Crystals of two elements compared by product of resistivity and mean free path and Drude plasma energy

The table lists the product of resistivity and mean free path and Drude plasma energy of 7 crystals of two elements, calculated with r2SCAN in the unnamed code.

```
crystal  structure  resistivity × mean free path (×10⁻¹⁶ Ω m²)  Drude plasma energy (eV)
AuPd3       I4/mmm                                       7.980                      5.18
Lu3N2         R-3m                                      17.979                      3.09
Si2N        rutile                                      18.910                      4.95
TaP        WC type                                      50.934                      2.15
Zn3Ni       P4/mmm                                       8.410                      7.36
LiO       P4_2/mmc                                      13.583                      5.99
CdAg2         R-3m                                      10.204                      8.25
```

TaP has the largest product of resistivity and mean free path in the table, 50.934 ×10⁻¹⁶ Ω m², and AuPd3 the smallest, 7.980 ×10⁻¹⁶ Ω m². The product of resistivity and mean free path and the Drude plasma energy largely move in opposite directions. CdAg2 and AuPd3 go against this tendency: CdAg2 has the larger product of resistivity and mean free path (10.204 ×10⁻¹⁶ Ω m² against 7.980 ×10⁻¹⁶ Ω m²), yet its Drude plasma energy is higher (8.25 eV against 5.18 eV).